**Band gap on the k-point mesh, volume per atom and formation energy for crystals that contain cobalt**

For 7 crystals that contain cobalt, VASP 6.6.1 calculations at the PBE+U level give the band gap on the k-point mesh, volume per atom and formation energy shown below. Zero stands for any gap under 0.1 eV.

```
crystal     structure  gap on the k-point mesh (eV)  volume per atom (Å³)  formation energy (eV/atom)
NdEu2GaCo3       Cmcm                          0.00                  21.7                       -0.09
EuCo9Si4       I4/mcm                          0.00                  12.3                       -0.41
CoAg2GeO4          Pc                          0.22                  14.3                       -1.23
Co5BiO8          R-3m                          0.00                  11.6                       -1.33
MgMn2Co2O8       Imm2                          1.33                  10.6                       -1.84
Sr2Co3O5         C2/m                          1.26                  14.0                       -1.94
CaCo2Ge2O8         Cc                          1.57                  14.6                       -1.99
```

By and large, the crystals with the larger band gap on the k-point mesh are those with the lower formation energy. CoAg2GeO4 and Co5BiO8 break the pattern. The band gap on the k-point mesh of CoAg2GeO4 is larger (0.22 eV against 0.00 eV), but its formation energy is higher (-1.23 eV/atom against -1.33 eV/atom).